The table lists mean nearest-neighbour distance and surface energy for 16 films with (110) faces. All values were calculated with PET-MAD-S 1.6+D3(BJ) in UPET 0.3.1.

| crystal | crystal structure | film | mean nearest-neighbour distance (Å) | surface energy (J/m²) |
|---|---|---|---|---|
| CdS(110) | zinc blende | 12.6 Å | 2.49 | 0.58 |
| ZrGeTe4(110) | Cmc2_1 | 11.6 Å | 2.73 | 0.79 |
| AlSb(110) | zinc blende | 6.6 Å | 2.65 | 0.78 |
| Ba2S3(110) | I4_1md | 6.5 Å | 2.66 | 0.66 |
| TaP(110) | I4_1md | 7.0 Å | 2.44 | 2.75 |
| SrCa2F6(110) | Immm | 9.8 Å | 2.36 | 0.56 |
| BaSrSi4(110) | C222_1 | 13.3 Å | 2.65 | 0.97 |
| GaCuSe2(110) | I-42d | 4.0 Å | 2.33 | 0.51 |
| BeS(110) | zinc blende | 10.3 Å | 2.06 | 0.89 |
| MgTa2O6(110) | Pmn2_1 | 8.9 Å | 1.87 | 1.72 |
| GaCuS2(110) | I-42d | 5.7 Å | 2.22 | 0.72 |
| BaO2(110) | I4/mmm | 8.0 Å | 1.87 | 0.64 |
| YScInN3(110) | I4mm | 4.7 Å | 2.22 | 1.27 |
| BaTiS4(110) | C2/c | 12.7 Å | 2.31 | 0.40 |
| CuInS2(110) | I-42d | 5.9 Å | 2.28 | 0.68 |
| NaBr(110) | rock salt | 10.5 Å | 2.89 | 0.43 |

In this set, the mean nearest-neighbour distance does not follow the surface energy in any clear way.